**Crystals that contain selenium: effective electron mass and band gap**

We compute the effective electron mass and band gap of 10 crystals that contain selenium with PBE, using CP2K, and collect the results in the table. A relaxation with PBE+D3(BJ) precedes these calculations and fixes the structures. The mean atomic mass does not come from the calculations but follows from the formula. Some of these crystals exist only on paper, and calculations like these do not reveal whether every one of them can be made.

| crystal | structure | electron mass (mₑ) | band gap (eV) | mean atomic mass (u) |
|---|---|---|---|---|
| WMoSe4 | P-6m2 | 0.497 | 0.8 | 99 |
| Y2TeSeO | R3m | 0.456 | 0.4 | 80 |
| WMoTeSe3 | C2/m | 0.519 | 0.6 | 107 |
| ScSbTeSe2 | R3m | 0.494 | 0.5 | 90 |
| W3MoTe2Se6 | Pmm2 | 0.597 | 0.8 | 115 |
| HfSeS | P3m1 | 0.511 | 0.6 | 97 |
| WMoTe2Se2 | Imm2 | 0.501 | 0.6 | 115 |
| Hf5SeS9 | P3m1 | 0.574 | 0.4 | 84 |
| Bi2TeSeO | R3m | 0.199 | 0.7 | 128 |
| MoTeSe | P6_3mc | 0.500 | 0.5 | 101 |

W3MoTe2Se6 shows the largest effective electron mass in the table (0.597 mₑ), while Bi2TeSeO shows the smallest (0.199 mₑ). The band gap does not follow the effective electron mass in any clear way here. The effective electron mass barely separates WMoSe4 (0.497 mₑ) from ScSbTeSe2 (0.494 mₑ), yet their band gap differs clearly, at 0.8 eV and 0.5 eV.